### Maximum gap near the Fermi level and change in volume per atom computed for point defects in crystals that contain carbon

We used the unnamed code with PBEsol to calculate the maximum gap near the Fermi level and change in volume per atom of 9 point defects in crystals that contain carbon, and the table summarizes what came out.

```
crystal  crystal structure                      defect  max. gap near the Fermi level (eV)  change in volume (%)
HfSi7C8                 Pm                     12.5% N                               1.215                -0.908
ZnCN2                I-42d  As-doped, cell of 32 atoms                               2.647                 5.060
CuBC4N4              P-43m  Al-doped, cell of 40 atoms                               2.344                -0.966
SiC                    R3m                    3.57% Sn                               1.605                 1.685
AgCSN                 C2/c   B-doped, cell of 32 atoms                               2.194                -1.606
MgCN2             P6_3/mmc                       25% B                               3.155                 0.187
Al4CO4              Cmc2_1                     12.5% S                               1.802                 5.010
Si4SnC5                R3m   P-doped, cell of 40 atoms                               0.959                -0.637
CaC2                  C2/m   N-doped, cell of 24 atoms                               1.752                -1.492
```

We see no clear connection between the change in volume per atom and the maximum gap near the Fermi level among these crystals. For the 4 crystals that contain nitrogen, the mean maximum gap near the Fermi level comes to 2.585 eV, and for the rest it comes to 1.467 eV.